# Calculated bulk modulus, elastic constant C13 and density of crystals that contain oxygen

Here you will find 10 crystals that contain oxygen with their bulk modulus, elastic constant C13 and density, each value calculated using MACE-MPA-0 as implemented in MACE 0.3.16.

| crystal | structure | bulk modulus (GPa) | C13 (GPa) | density (g/cm³) |
|---|---|---|---|---|
| InCuSi2O6 | R3 | 165 | 83.27 | 5.36 |
| TaNbAg2O6 | P4/m | 160 | 93.96 | 7.67 |
| YScFe2O6 | P-3m1 | 147 | 115.20 | 4.55 |
| KSn2BiO6 | P4/mmm | 142 | 87.51 | 7.04 |
| ZrMnB2O6 | R-3 | 139 | 89.49 | 4.01 |
| HfCu2GeO4 | P-3m1 | 130 | 111.53 | 6.96 |
| CaTiSeO2 | P3m1 | 103 | 73.43 | 4.34 |
| LiAgO | R3m | 63 | 55.54 | 5.79 |
| Na2LiSbO4 | P-6m2 | 61 | 27.27 | 3.69 |
| BaLi2O2 | I4_1/amd | 56 | 46.69 | 3.74 |

Looking down the table, you will see that a higher bulk modulus mostly comes with a higher elastic constant C13, although not in every case. The trend does not hold for HfCu2GeO4 compared with InCuSi2O6. Although HfCu2GeO4 has the higher elastic constant C13, 111.53 GPa against 83.27 GPa, its bulk modulus of 130 GPa is lower than the 165 GPa of InCuSi2O6. Among these crystals, 3 contain lithium. Their mean elastic constant C13 is 43.17 GPa, while the rest have a mean elastic constant C13 of 93.48 GPa. The elastic constant C13 spans a range from 27.27 GPa for Na2LiSbO4 up to 115.20 GPa for YScFe2O6, which mark the lowest and highest values in the set.